Crystals that contain scandium: elastic constant C13, elastic constant C44 and elastic constant C12

The 9 crystals that contain scandium in the following table are characterised by their elastic constant C13, elastic constant C44 and elastic constant C12, each value being the result of a calculation with MACE-MPA-0+D3(BJ) in MACE 0.3.16.

```
crystal,C13 (GPa),C44 (GPa),C12 (GPa)
ScAlB2N4 (P-42m),189,84.4,201
MgSc2SnO6 (P-6m2),96,67.1,180
ScZnAlO4 (R3m),95,50.6,176
YScAl2N4 (R-3m),98,134.6,150
ScInO3 (R3c),111,74.1,142
YScInN3 (P3m1),90,97.1,116
YSc2N3 (P-3m1),89,156.2,87
YSc4N5 (R-3m),83,160.9,83
LiScO2 (P4_12_12),53,27.0,69
```

A tendency can be seen between the two properties, in that a higher elastic constant C13 usually comes with a higher elastic constant C12. The tendency does not hold everywhere. Compared with MgSc2SnO6, ScInO3 has the higher elastic constant C13 (111 GPa against 96 GPa) but an elastic constant C12 that is lower, 142 GPa against 180 GPa. Among these crystals the elastic constant C13 is highest for ScAlB2N4, at 189 GPa, and lowest for LiScO2, at 53 GPa. A mean elastic constant C13 of 127 GPa is found for the 3 crystals that contain aluminium, and of 87 GPa for the rest.